## Density and mean nearest-neighbour distance of crystals of space group R3m

Calculated with SevenNet-0 in SevenNet: density and mean nearest-neighbour distance of 8 crystals of space group R3m. Mean atomic mass is a property of the formula, not a result of these runs.

```json
[
  {"crystal": "Ca3AsPO8", "density (g/cm³)": 3.6, "mean nearest-neighbour distance (Å)": 1.7873, "mean atomic mass (u)": 27.2},
  {"crystal": "Mg3AlInO6", "density (g/cm³)": 3.8, "mean nearest-neighbour distance (Å)": 1.9974, "mean atomic mass (u)": 28.2},
  {"crystal": "MgZn3O4", "density (g/cm³)": 4.8, "mean nearest-neighbour distance (Å)": 1.9997, "mean atomic mass (u)": 35.6},
  {"crystal": "NaFe4BiO8", "density (g/cm³)": 5.5, "mean nearest-neighbour distance (Å)": 2.0318, "mean atomic mass (u)": 41.7},
  {"crystal": "Ga5SbP2N2", "density (g/cm³)": 4.9, "mean nearest-neighbour distance (Å)": 2.1704, "mean atomic mass (u)": 56.0},
  {"crystal": "Hf6GeSnC6", "density (g/cm³)": 9.2, "mean nearest-neighbour distance (Å)": 2.1998, "mean atomic mass (u)": 95.3},
  {"crystal": "Zn5Te2Se2S", "density (g/cm³)": 5.1, "mean nearest-neighbour distance (Å)": 2.4898, "mean atomic mass (u)": 77.2},
  {"crystal": "GaIn3Sb2P2", "density (g/cm³)": 5.0, "mean nearest-neighbour distance (Å)": 2.5988, "mean atomic mass (u)": 90.0}
]
```

As a rule, where the mean nearest-neighbour distance is larger, the mean atomic mass is higher too. The tendency does not always hold. For Zn5Te2Se2S, the mean nearest-neighbour distance is larger than for Hf6GeSnC6 (2.4898 Å against 2.1998 Å), and still its mean atomic mass is lower (77.2 u against 95.3 u).